So we have 7 films with (10-10) faces. For each, the table shows the density of states near the Fermi level and work function, calculated with RPBE. The code was GPAW. Before these runs, the structures had already been relaxed, using PBEsol.

```
crystal        crystal structure                     film  DOS within 0.2 eV of the Fermi level (states/eV per atom)  work function (eV)
GaB2P3(10-10)                  –   8 Å, Ga at the surface                                                       0.34                 4.3
InB2P3(10-10)                  –   8 Å, In at the surface                                                       0.36                 4.1
NbN(10-10)                     –  10 Å, Nb at the surface                                                       0.48                 3.5
AlNi(10-10)                 R-3m                    6.2 Å                                                       0.61                 4.2
Ta2C(10-10)                    –   8 Å, Ta at the surface                                                       0.81                 3.6
CoCu(10-10)            NiAs type                    8.5 Å                                                       0.91                 4.0
Sr(10-10)                      –   7 Å, Sr at the surface                                                       1.41                 2.5
```

Which crystal has the highest density of states near the Fermi level? That's Sr(10-10), at 1.41 states/eV per atom. The lowest belongs to GaB2P3(10-10), at 0.34 states/eV per atom. The work function and the density of states near the Fermi level mostly pull in opposite directions. The crystals with the larger work function tend to have the lower density of states near the Fermi level. Here's an exception. The work function of CoCu(10-10), 4.0 eV, is larger than the 3.5 eV of NbN(10-10). Even so, the density of states near the Fermi level of CoCu(10-10) is higher: 0.91 states/eV per atom, where NbN(10-10) has 0.48 states/eV per atom.